**Results: density, volume per atom and band gap of crystals that contain lithium**

All 9 crystals that contain lithium in the table were calculated in VASP with PBE, and the density, volume per atom and band gap given are the resulting values.

| crystal | structure | density (g/cm³) | volume per atom (Å³) | band gap (eV) |
|---|---|---|---|---|
| K2Li3GaO4 | P2_1/c | 3.016 | 12.8 | 3.45 |
| Li8GePbO8 | Amm2 | 4.029 | 10.6 | 1.93 |
| RbLiSO | P3m1 | 2.485 | 23.5 | 0.88 |
| Li2Mg2Pb2O5 | P-3m1 | 6.888 | 12.2 | 0.31 |
| CaLi4CdSi2 | R-3m | 2.852 | 17.2 | 0.00 |
| Li4InAuGe2 | R-3m | 6.189 | 16.3 | 0.00 |
| Li8TaO6 | R-3 | 4.156 | 8.9 | 0.00 |
| Li2GdIn | Heusler | 5.734 | 20.7 | 0.00 |
| CaLiAlHg | F-43m | 5.537 | 20.6 | 0.00 |

RbLiSO has the largest volume per atom in the table, at 23.5 Å³, while Li8TaO6 has the smallest volume per atom, at 8.9 Å³. We see no consistent pattern between the density and the volume per atom among these entries.

Mean atomic mass divided by volume per atom gives the density. Using u and Å³, a factor of 1.6605 turns this into g/cm³. Taking only the 5 crystals that contain oxygen, the mean volume per atom is 13.6 Å³. For the others it is 18.7 Å³.